For 9 crystals that contain arsenic I have computed the band gaps with LDA (VWN), using FLEUR. The results are collected in the table below. I did not relax the structures with the method used for the properties but beforehand, with PBEsol. The mean atomic mass is derived from the formula of each crystal and not from the calculations.

| crystal | mean atomic mass (u) | band gap (eV) |
|---|---|---|
| Al2GaAsP2 (I-4m2) | 43.43 | 1.41 |
| K2Be2SbAs (P-6m2) | 48.82 | 0.47 |
| AlAs (wurtzite) | 50.95 | 1.61 |
| RbMg2AsSe (I-4m2) | 57.59 | 0.49 |
| CaCd2As2 (P-3m1) | 82.95 | 0.16 |
| Ga2SbAs (P-4m2) | 84.03 | 0.00 |
| InAs (NiAs type) | 94.87 | 0.00 |
| SnAs (I4mm) | 96.82 | 0.00 |
| BaCd2As2 (P-3m1) | 102.40 | 0.19 |

I find that mean atomic mass and band gap tend to move in opposite directions: where the mean atomic mass is higher, the band gap is usually smaller. I note an exception in BaCd2As2 and Ga2SbAs. Although BaCd2As2 has a higher mean atomic mass (102.40 u) than Ga2SbAs (84.03 u), its band gap of 0.19 eV is larger than the 0.00 eV found for Ga2SbAs.